Calculations with PBEsol in the unnamed plane-wave code provided the density of states near the Fermi level and volume per atom of the 9 crystals that contain zirconium collected in the following table.

```json
[
  {"crystal": "LuZrN2", "structure": "R-3m", "DOS within 0.2 eV of the Fermi level (states/eV per atom)": 0.232, "volume per atom (Å³)": 12.273},
  {"crystal": "ZrIn3N4", "structure": "Pm-3m", "DOS within 0.2 eV of the Fermi level (states/eV per atom)": 0.268, "volume per atom (Å³)": 12.709},
  {"crystal": "ZrNiSi4", "structure": "R-3m", "DOS within 0.2 eV of the Fermi level (states/eV per atom)": 0.274, "volume per atom (Å³)": 15.411},
  {"crystal": "ZrTi2VN2", "structure": "Amm2", "DOS within 0.2 eV of the Fermi level (states/eV per atom)": 0.540, "volume per atom (Å³)": 12.474},
  {"crystal": "Zr3Ag3Au2", "structure": "Pmm2", "DOS within 0.2 eV of the Fermi level (states/eV per atom)": 0.595, "volume per atom (Å³)": 18.466},
  {"crystal": "Zr2Cu", "structure": "I4/mmm", "DOS within 0.2 eV of the Fermi level (states/eV per atom)": 0.619, "volume per atom (Å³)": 18.696},
  {"crystal": "ZrAg", "structure": "Cmcm", "DOS within 0.2 eV of the Fermi level (states/eV per atom)": 0.952, "volume per atom (Å³)": 19.231},
  {"crystal": "Zr3Sn", "structure": "Fm-3m", "DOS within 0.2 eV of the Fermi level (states/eV per atom)": 1.449, "volume per atom (Å³)": 21.355},
  {"crystal": "ZrTa", "structure": "Cmmm", "DOS within 0.2 eV of the Fermi level (states/eV per atom)": 1.629, "volume per atom (Å³)": 19.438}
]
```

Crystals with a higher density of states near the Fermi level generally have a larger volume per atom as well, although the relation is not strict. One deviation concerns ZrTi2VN2 and ZrIn3N4. The density of states near the Fermi level is higher for ZrTi2VN2, at 0.540 states/eV per atom against 0.268 states/eV per atom, but the volume per atom of ZrTi2VN2, 12.474 Å³, is smaller than that of ZrIn3N4, 12.709 Å³. On average, the density of states near the Fermi level is 0.347 states/eV per atom for the 3 crystals that contain nitrogen and 0.920 states/eV per atom for the others. The highest density of states near the Fermi level in the table belongs to ZrTa, with 1.629 states/eV per atom. The lowest density of states near the Fermi level is that of LuZrN2, with 0.232 states/eV per atom.